Calculated values of mean nearest-neighbour distance and minimum direct gap for films that contain tungsten

The table lists 15 films that contain tungsten together with their mean nearest-neighbour distance and minimum direct gap, calculated with PBE in VASP 6.6.1.

```
crystal        crystal structure                   film  mean nearest-neighbour distance (Å)  minimum direct gap (eV)
WO3(100)                  P4/ncc                  5.3 Å                                1.778                    2.723
AlGaWO6(100)             P-42_1m                  4.6 Å                                1.810                    2.480
ZnWO4(001)                  P2/c                  7.5 Å                                1.846                    2.943
HgWTeO6(100)             P-42_1m                  5.3 Å                                1.852                    3.022
MgWO4(001)                  P2/c                  7.5 Å                                1.859                    2.934
TiWO4(001)                  P2/c                  4.9 Å                                1.880                    1.037
WPbO4(001)                I4_1/a                 12.2 Å                                1.931                    3.301
ZrWN2O2(010)                  Pc                 10.2 Å                                1.937                    2.140
Hf3W2O10(001)                  –  8 Å, W at the surface                                1.945                    0.447
Sr2ZnWO6(010)             P2_1/c                  5.7 Å                                1.954                    3.058
BaWO4(001)                I4_1/a                 12.9 Å                                1.966                    4.485
Zr2WO6(010)                    –  8 Å, W at the surface                                1.974                    1.505
HfWO4(100)                  P2_1                  5.0 Å                                1.986                    0.582
La2WO6(11-20)                R-3                  6.4 Å                                2.004                    3.224
Sr2MgWO6(100)               I4/m                 11.3 Å                                2.018                    2.117
```

Within this table, the minimum direct gap and the mean nearest-neighbour distance show no clear relation. Of all crystals listed, BaWO4(001) has the largest minimum direct gap (4.485 eV) and Hf3W2O10(001) the smallest (0.447 eV).